The table lists the mean nearest-neighbour distances of 11 crystals of space group P4/mmm that contain palladium, calculated with PET-OMat-S in UPET. The calculations do not produce the mean atomic mass. It follows from the formula.

```
crystal     mean nearest-neighbour distance (Å)  mean atomic mass (u)
Fe2PdIr                                   2.646                 102.6
Mn5Co4Pd                                  2.501                  61.7
FeAgPd6                                   2.735                 100.3
FeNiPd2                                   2.654                  81.8
PdIr                                      2.751                 149.3
Cu3Pd                                     2.618                  74.3
AuPd                                      2.849                 151.7
Fe4Ni2PdPt                                2.596                  80.3
Fe9CoPd2                                  2.514                  64.5
LiCdPd6                                   2.757                  94.7
Fe6NiPd                                   2.506                  62.5
```

Of all entries, AuPd has the largest mean nearest-neighbour distance, at 2.849 Å, and Mn5Co4Pd the smallest mean nearest-neighbour distance, at 2.501 Å. In most cases, a crystal with a higher mean atomic mass also shows a larger mean nearest-neighbour distance. Compare Fe2PdIr with LiCdPd6: the mean atomic mass is 102.6 u for Fe2PdIr and 94.7 u for LiCdPd6, while the mean nearest-neighbour distance is 2.646 Å and 2.757 Å. So the crystal with the higher mean atomic mass here has the smaller mean nearest-neighbour distance.